Calculated electron affinity and minimum direct gap of films that contain sulfur

We look at the electron affinity and minimum direct gap of 19 films that contain sulfur. The numbers are calculated, not measured. The method is LDA, and the program is GPAW 26.7.0. The crystal structures were relaxed beforehand with r2SCAN.

| crystal | crystal structure | film | electron affinity (eV) | minimum direct gap (eV) |
|---|---|---|---|---|
| ZrSnS4(110) | Imma | 10.3 Å | 5.4 | 0.996 |
| CdHgS2(100) | Pca2_1 | 10.8 Å | 5.0 | 1.024 |
| ZrSO(100) | P4/nmm | 3.6 Å | 4.8 | 1.991 |
| Cd2HgTeS2(11-20) | P3m1 | 8.6 Å | 4.7 | 1.060 |
| CdS(11-20) | wurtzite | 8.3 Å | 4.6 | 1.686 |
| CdPbSeS(10-10) | P6_3mc | 10.7 Å | 4.2 | 1.359 |
| AgGaS2(110) | I-42d | 4.1 Å | 4.1 | 2.620 |
| ZnS(110) | zinc blende | 11.4 Å | 4.1 | 2.197 |
| CdPbTeS(11-20) | R3m | 8.4 Å | 4.0 | 1.542 |
| PbS(110) | rock salt | 12.5 Å | 3.8 | 1.026 |
| Pb4Te2SeS(010) | C2/m | 4.4 Å | 3.5 | 1.454 |
| PbSO3(010) | P2_1/m | 10.6 Å | 3.4 | 2.925 |
| BPS4(100) | I-4 | 7.9 Å | 3.4 | 2.094 |
| Zn2BeS3(11-20) | P3m1 | 3.7 Å | 3.3 | 3.286 |
| MgS(001) | rock salt | 15.5 Å | 3.2 | 2.877 |
| Ca3SeS2(11-20) | P-6m2 | 6.0 Å | 2.9 | 1.742 |
| NaHS(100) | P2_1/m | 11.3 Å | 2.5 | 2.680 |
| SrSO3(010) | P2_1/m | 7.9 Å | 2.1 | 4.034 |
| Li2SO4(100) | P2_1/c | 8.1 Å | 1.5 | 5.909 |

The electron affinity and the minimum direct gap tend to move in opposite directions. A larger electron affinity mostly comes with a smaller minimum direct gap. Compare ZrSO(100) with PbS(110). The electron affinity of ZrSO(100) is larger, 4.8 eV against 3.8 eV. But the minimum direct gap of ZrSO(100) is larger, 1.991 eV against 1.026 eV. The range of the electron affinity runs from 1.5 eV for Li2SO4(100) to 5.4 eV for ZrSnS4(110). The 5 crystals that contain cadmium have a mean electron affinity of 4.5 eV. The others have a mean of 3.4 eV.